This brief covers 11 crystals of three elements. For each, it gives shear modulus and elastic constant C11. The values come from PBEsol calculations run in GPAW.

| crystal | shear modulus (GPa) | C11 (GPa) |
|---|---|---|
| LiCdBi (half-Heusler) | 18 | 55.10 |
| Zn5Te4Se (I-4) | 25 | 80.26 |
| In4SbP3 (P-43m) | 28 | 84.75 |
| LaZnHg2 (Heusler) | 9 | 84.82 |
| LiGaS2 (P-3m1) | 35 | 145.19 |
| SrNi2O6 (P-31m) | 39 | 188.83 |
| SrPt2O6 (P-31m) | 37 | 197.32 |
| TiPtSi (half-Heusler) | 73 | 245.34 |
| AlNiRu (P3m1) | 94 | 351.94 |
| Sc3InN4 (P4/mmm) | 139 | 407.37 |
| InAlN2 (P4/mmm) | 138 | 425.21 |

The highest elastic constant C11 belongs to InAlN2, at 425.21 GPa. The lowest belongs to LiCdBi, at 55.10 GPa. Sorting by elastic constant C11 roughly sorts by shear modulus too. The crystals with a higher elastic constant C11 mostly show a higher shear modulus. Not every pair fits. For LaZnHg2, the elastic constant C11 is 84.82 GPa, higher than the 80.26 GPa of Zn5Te4Se. Its shear modulus of 9 GPa is lower than the 25 GPa of Zn5Te4Se. The 3 crystals that contain indium have a mean elastic constant C11 of 305.78 GPa. The others average 168.60 GPa.